### Lattice parameter a, shear modulus, elastic constant C11 and bulk modulus of crystals with the fcc structure: calculated values

The table lists the calculated lattice parameter a, shear modulus, elastic constant C11 and bulk modulus of 6 crystals with the fcc structure. All values were obtained with vdW-DF-C09 in SIESTA.

```
crystal  a (Å)  shear modulus (GPa)  C11 (GPa)  bulk modulus (GPa)
Ir        3.84                227.4     599.70              365.11
Rh        3.79                169.5     459.03              292.51
Co        3.47                116.8     339.25              254.62
Pd        3.87                 53.0     242.72              205.39
Ag        4.07                 33.2     132.11              113.22
Al        4.05                 33.2     115.70               79.00
```

As a tendency, the crystals with the higher shear moduli have the smaller lattice parameters a. The tendency does not hold for Ir compared with Co. Although the shear modulus of Ir is higher, at 227.4 GPa against 116.8 GPa, its lattice parameter a of 3.84 Å is larger than the 3.47 Å of Co. The lattice parameter a ranges from 3.47 Å for Co to 4.07 Å for Ag.